**Crystals that contain carbon: elastic constant C44, formation energy, elastic constant C33 and elastic constant C13**

The elastic constant C44, formation energy, elastic constant C33 and elastic constant C13 given here for 14 crystals that contain carbon are computed values. They come from PET-MAD-S 1.6 calculations carried out with UPET.

```
crystal	structure	C44 (GPa)	formation energy (eV/atom)	C33 (GPa)	C13 (GPa)
K2Sn2CS	P3m1	8.7	0.0309	62.0	11.06
Ca2Y2Bi2C	P-6m2	32.5	-0.5163	89.2	32.42
GePb2C	P3m1	22.1	0.9773	102.5	37.21
GePb5C4	R3m	24.1	1.2575	120.9	42.35
Hf2GaC	R-3m	73.2	-0.8542	311.9	48.42
ZrSi4C5	I-4	134.9	-0.2004	312.9	152.30
Si6GeC3	R3m	84.8	0.2897	334.5	73.53
Nb5CN4	R-3m	144.4	-1.0633	343.1	235.31
Zr3HfCN3	R3m	167.6	-1.7744	352.7	126.34
AlMoC	P31m	83.6	-0.0139	362.9	150.39
Ge5PbC6	P3m1	102.7	0.6255	395.6	55.85
HfTa2Nb2C5	R-3m	203.5	-0.8139	397.5	174.21
HfWC	P3m1	85.3	-0.4866	432.0	147.58
Hf2TiC2N	I4mm	149.8	-1.4140	487.4	70.85
```

- Of all crystals listed, GePb5C4 has the highest formation energy (1.2575 eV/atom). Zr3HfCN3 has the lowest formation energy (−1.7744 eV/atom).
- Formation energy and elastic constant C44 tend to move in opposite directions. Where the formation energy is higher, the elastic constant C44 is usually lower.
- An example against the trend is Ge5PbC6. Its formation energy of 0.6255 eV/atom exceeds the −0.5163 eV/atom of Ca2Y2Bi2C. Its elastic constant C44 of 102.7 GPa is nonetheless higher than that of Ca2Y2Bi2C, which is 32.5 GPa.